We ran PBE calculations in VASP on 8 crystals of space group P4/mmm and collected their maximum zone-centre phonon frequency without LO shift and shear modulus in the table below.

| crystal | max. phonon at Γ, no LO shift (cm⁻¹) | shear modulus (GPa) |
|---|---|---|
| YAlN2 | 593 | 130.9 |
| Mg3ZnO4 | 591 | 102.5 |
| YInN2 | 445 | 98.7 |
| YGaN2 | 528 | 98.6 |
| TiAlCo2 | 378 | 90.6 |
| Hf2NiRu | 182 | 65.5 |
| Li2ClF | 476 | 26.5 |
| Tl2IBr | 85 | 5.4 |

No crystal in the table has a shear modulus above that of YAlN2 (130.9 GPa) or below that of Tl2IBr (5.4 GPa). Crystals with a higher shear modulus tend to have a higher maximum zone-centre phonon frequency without LO shift as well, though this is a tendency and not a strict rule.

Take TiAlCo2 (shear modulus 90.6 GPa, maximum zone-centre phonon frequency without LO shift 378 cm⁻¹) and Li2ClF (shear modulus 26.5 GPa, maximum zone-centre phonon frequency without LO shift 476 cm⁻¹). The first has the higher shear modulus, but its maximum zone-centre phonon frequency without LO shift is lower, which goes against the trend. If we take only the 3 crystals that contain yttrium, the shear modulus averages 109.4 GPa. Over the remaining crystals it averages 58.1 GPa.